# Computed change in volume per atom, distance to the site's neighbours and density of states near the Fermi level of selected point defects in crystals that contain tin

For 9 point defects in crystals that contain tin, the change in volume per atom, distance to the site's neighbours and density of states near the Fermi level were calculated in the unnamed plane-wave code with PBEsol. The results are tabulated here.

```
crystal   crystal structure                      defect  change in volume (%)  mean distance to neighbours (Å)  DOS within 0.4 eV of the Fermi level (states/eV per atom)
La3SnO3                C2/m  As-doped, cell of 28 atoms                 3.511                             2.84                                                      0.227
NiCuPdSn               Pmmm                      25% Ag                 1.280                             2.73                                                      0.460
Zr2Hf3Sn               Pmm2                      25% Pb                 0.503                             3.15                                                      0.944
SnP               rock salt  Sb-doped, cell of 32 atoms                 0.248                             2.76                                                      0.330
CuAuSn8                C222                    12.5% Sb                 0.245                             2.95                                                      0.435
MnCo2Sn             Heusler  Fe-doped, cell of 32 atoms                -0.129                             2.55                                                      0.523
GeSn                   P3m1  In-doped, cell of 24 atoms                -0.626                             2.71                                                      0.158
Si2Sn                  C2/m                    8.33% As                -0.836                             2.59                                                      0.177
Cu3AuSn4              P-3m1                    6.25% Ge                -1.005                             2.66                                                      0.311
```

For Zr2Hf3Sn with 25% Pb the distance to the site's neighbours is 3.15 Å, the largest distance to the site's neighbours listed. For Fe-doped MnCo2Sn it is 2.55 Å, the smallest distance to the site's neighbours listed. In most cases, the distance to the site's neighbours is larger where the change in volume per atom is larger. NiCuPdSn with 25% Ag runs against this: its change in volume per atom is larger than that of CuAuSn8 with 12.5% Sb (1.280 % against 0.245 %), yet its distance to the site's neighbours is smaller (2.73 Å against 2.95 Å).